## Table of density, formation energy and mean nearest-neighbour distance for crystals of two elements

We have now calculated the density, formation energy and mean nearest-neighbour distance for 13 crystals of two elements, using SevenNet-l3i5 in SevenNet, and the results are collected in the table. We did not calculate the mean atomic mass. It is simply worked out from the formula.

```
crystal           density (g/cm³)  mean atomic mass (u)  formation energy (eV/atom)  mean nearest-neighbour distance (Å)
TiO2 (P6_222)                 2.2                 26.62                       -3.01                                1.824
Zr3C2 (R-3c)                  6.3                 59.54                       -0.72                                2.329
TaS4 (P4/mcc)                 5.3                 61.84                       -0.51                                2.280
CoGe (C2/m)                   8.1                 65.78                       -0.25                                2.402
Cu2Ge (P4/nmm)                7.9                 66.57                        0.03                                2.497
Mo2N (I4_1/amd)               9.3                 68.64                       -0.30                                2.103
Co2Pd (P-6m2)                 9.8                 74.76                        0.05                                2.549
FeMo (R-3m)                   9.2                 75.90                        0.24                                2.619
FeRh (CsCl type)              9.6                 79.38                       -0.10                                2.614
Ge3Sn (P3m1)                  5.3                 84.15                        0.03                                2.562
RuMo (P4/mmm)                11.0                 98.51                        0.06                                2.754
Ge3Sn5 (Cm)                   5.5                101.43                        0.03                                2.634
Ta3Sb (Pm-3n)                14.8                166.15                       -0.11                                2.730
```

As a rough rule here, the larger the mean nearest-neighbour distance, the higher the mean atomic mass. Zr3C2 and Mo2N go against this. The mean nearest-neighbour distance of Zr3C2 is larger (2.329 Å versus 2.103 Å), but its mean atomic mass, 59.54 u, is lower than the 68.64 u of Mo2N. RuMo and Ta3Sb have almost the same mean nearest-neighbour distance (2.754 Å and 2.730 Å), but their mean atomic mass differs clearly, 98.51 u against 166.15 u.